Listed here are 11 films that contain sodium together with their ionisation energy, electron affinity and band gap, each obtained from a PBEsol calculation in GPAW. All structures used here had first been relaxed with PBE.

| crystal | crystal structure | film | ionisation energy (eV) | electron affinity (eV) | band gap (eV) |
|---|---|---|---|---|---|
| NaYF4(11-20) | R-3m | 3.9 Å | 8.36 | 1.7 | 6.662 |
| NaBiF4(11-20) | R-3m | 4.1 Å | 6.87 | 2.5 | 4.343 |
| NaNO2(010) | Imm2 | 13.7 Å | 6.25 | 4.3 | 1.910 |
| NaLiC2(100) | Imm2 | 6.1 Å | 5.03 | 1.7 | 3.300 |
| NaBiSe2(001) | Fd-3m | 15.1 Å | 4.92 | 3.6 | 1.307 |
| NaBiSeS(11-20) | R3m | 8.3 Å | 4.90 | 3.2 | 1.692 |
| Na2HgO2(110) | I4/mmm | 9.8 Å | 4.86 | 3.1 | 1.810 |
| Na3HF2(001) | C2/m | 12.7 Å | 4.60 | 0.7 | 3.894 |
| Na2ZnSnSb2(100) | – | 9 Å, Sn at the surface | 3.75 | 3.5 | 0.240 |
| NaZnSb(100) | – | 9 Å, Zn at the surface | 3.54 | 3.3 | 0.199 |
| Na2MgZnSb2(100) | – | 9 Å, Mg at the surface | 3.51 | 3.2 | 0.310 |

Among these crystals, NaYF4(11-20) has the largest band gap, at 6.662 eV, and NaZnSb(100) the smallest, at 0.199 eV. As a rule, though with some exceptions, the crystals with the higher ionisation energies also have the larger band gaps. NaBiSe2(001) goes against this trend. Its ionisation energy is higher than that of Na3HF2(001), 4.92 eV against 4.60 eV. Yet its band gap is smaller, 1.307 eV against 3.894 eV. Among the 3 crystals that contain fluorine, the band gap averages 4.966 eV, while the others average 1.346 eV.